**Computed values of degrees of spin polarisation near the Fermi level across crystals that contain silicon**

The table below lists the degrees of spin polarisation near the Fermi level of 6 crystals that contain silicon, calculated with SCAN in GPAW 26.7.0. The atomic positions and cell parameters were fixed at the result of a preceding relaxation with PBEsol. Unlike the other columns, the mean atomic mass is derived from the formula alone and was not calculated.

```
crystal	degree of spin polarisation (%)	mean atomic mass (u)
CoSi (CsCl type)	38.1	44
CoSi (P4/mmm)	43.9	44
VNiSi (half-Heusler)	91.3	46
Co2Ni2SiGe (P3m1)	7.7	56
VPtSi (half-Heusler)	100.0	91
Co2Pt2SiGe (P3m1)	23.4	101
```

The highest degree of spin polarisation near the Fermi level in the table belongs to VPtSi (100.0 %), the lowest to Co2Ni2SiGe (7.7 %). No clear relation between the mean atomic mass and the degree of spin polarisation near the Fermi level can be seen in this table.